# Table of density of states near the Fermi level and formation energy for crystals that contain tantalum

The following table gives calculated values of density of states near the Fermi level and formation energy for 12 crystals that contain tantalum. All calculations used PBEsol and were run in VASP 6.6.1.

```
crystal,structure,DOS within 0.2 eV of the Fermi level (states/eV per atom),formation energy (eV/atom)
TiTaC2,Pmm2,0.819,-0.202
TaCoNi3Ge,P3m1,0.728,-0.262
ZrTaV2Si4,Pmm2,0.690,-0.375
TaW3,Pm-3n,0.662,0.120
TiTaSi,Ima2,0.599,-0.694
Ta2GeSn,P3m1,0.535,0.458
ZrTi2TaSi4,Pm,0.448,-0.795
TaWN2,Imm2,0.339,-0.848
Ta3VN5,Cm,0.301,-1.251
TaNb4P5,Amm2,0.227,-1.077
Hf4TaC5,I4/mmm,0.185,-0.977
ScTaC2,P6_3/mmc,0.142,-0.632
```

- The formation energy and the density of states near the Fermi level tend to rise together: where the formation energy is higher, the density of states near the Fermi level is usually higher too.
- The trend does not hold for every pair. Ta2GeSn has the higher formation energy (0.458 eV/atom against -0.262 eV/atom), yet its density of states near the Fermi level is lower than that of TaCoNi3Ge (0.535 states/eV per atom against 0.728 states/eV per atom).
- The highest formation energy in the table belongs to Ta2GeSn, with 0.458 eV/atom. The lowest belongs to Ta3VN5, with -1.251 eV/atom.

The calculations leave open whether each of these crystals can be made. Some exist only on paper.